Calculated gap between filled and empty levels and maximum atomic spin moment of point defects in crystals that contain oxygen

Using SIESTA 5.4.2 with PBEsol+U, we calculated the gap between filled and empty levels and maximum atomic spin moment of 9 point defects in crystals that contain oxygen. The table summarizes the values. The calculations were performed on crystal structures previously relaxed with r2SCAN.

```
crystal      crystal structure                                      defect  gap between filled and empty levels (eV)  max. spin moment of an atom (μB)
HfTi4Pb5O15                 Cm  Pb vacancy (site 4 of 5), cell of 24 atoms                                     0.000                             0.001
Ba2LaTaO6                  R-3                  Ti-doped, cell of 40 atoms                                     0.000                             0.120
ZrHfTi2O8                 Cmm2                  Bi-doped, cell of 48 atoms                                     0.020                             0.174
Ba2CuO2F                  R-3m                  Ni-doped, cell of 42 atoms                                     0.000                             0.893
BaTiSi3O9                P-6c2           Li interstitial, cell of 29 atoms                                     0.898                             0.898
BiVO4                   I4_1/a                  Hf-doped, cell of 24 atoms                                     0.957                             0.945
YV2InO8                    I-4   V vacancy (site 2 of 2), cell of 23 atoms                                     0.000                             0.958
NiCO3                     R-3c            O interstitial, cell of 41 atoms                                     2.702                             1.759
MnH4Cl2O2                 C2/m                  Br-doped, cell of 36 atoms                                     4.019                             4.668
```

The gap between filled and empty levels and the maximum atomic spin moment mostly move in the same direction. A crystal with a larger gap between filled and empty levels usually also has a larger maximum atomic spin moment. Comparing Bi-doped ZrHfTi2O8 with the V vacancy in YV2InO8 shows an exception. The gap between filled and empty levels of Bi-doped ZrHfTi2O8 is larger (0.020 eV against 0.000 eV), while its maximum atomic spin moment is smaller (0.174 μB against 0.958 μB).